Elastic constant C44 and Debye temperature of crystals that contain rhenium

The table below lists the elastic constant C44 and Debye temperature of 7 crystals that contain rhenium, and every value in it was calculated with PBEsol in VASP.

| crystal | C44 (GPa) | elastic Debye temperature (K) |
|---|---|---|
| ReTeS (F-43m) | 51 | 269.7 |
| AlRe3 (Fm-3m) | 144 | 340.6 |
| TiRe (CsCl type) | 76 | 348.8 |
| Ta2Re3 (R-3m) | 151 | 369.4 |
| Re2W3 (R-3m) | 151 | 376.7 |
| NbReW2 (P4mm) | 132 | 379.0 |
| ReSi (P2_13) | 157 | 396.7 |

Reading down the column, we find that the elastic constant C44 is highest for ReSi, at 157 GPa, and lowest for ReTeS, at 51 GPa. The elastic constant C44 and the Debye temperature generally go up together here: where the elastic constant C44 is higher, the Debye temperature is usually higher too. We should not expect the rule to hold for every pair. For Ta2Re3 and NbReW2, the elastic constant C44 values are 151 GPa and 132 GPa, so Ta2Re3 has the higher one, but the Debye temperature values are 369.4 K and 379.0 K, and the Debye temperature of Ta2Re3 is lower.